Band gaps for a set of crystals of space group P4/mmm

Listed below are 12 crystals of space group P4/mmm together with their band gaps, as calculated in VASP 6.6.1 at the B3LYP level. Structural relaxation was carried out earlier with PBE and not repeated for these calculations. The mean atomic mass in the table is not a calculated result. It follows directly from the chemical formula.

| crystal | mean atomic mass (u) | band gap (eV) |
|---|---|---|
| Ag2BrCl | 82.77 | 2.34 |
| CsSrBrCl2 | 74.27 | 6.16 |
| ZrSnPb2O6 | 72.03 | 4.08 |
| BaSrHf2O6 | 67.79 | 5.52 |
| BaZr2PbO6 | 62.30 | 4.94 |
| Ba2TiSnO6 | 53.72 | 3.96 |
| BaSrZr2O6 | 50.34 | 5.08 |
| K2BrCl | 48.39 | 6.12 |
| KCuCl2 | 43.39 | 2.48 |
| Na2TaNbO6 | 41.58 | 3.23 |
| KLaTi2O6 | 36.97 | 3.47 |
| Mg2SO | 24.17 | 4.83 |

We find no clear pattern linking the mean atomic mass to the band gap in this set. Of the crystals in the table, 3 contain strontium. Their band gap averages 5.59 eV, against 3.94 eV for the others.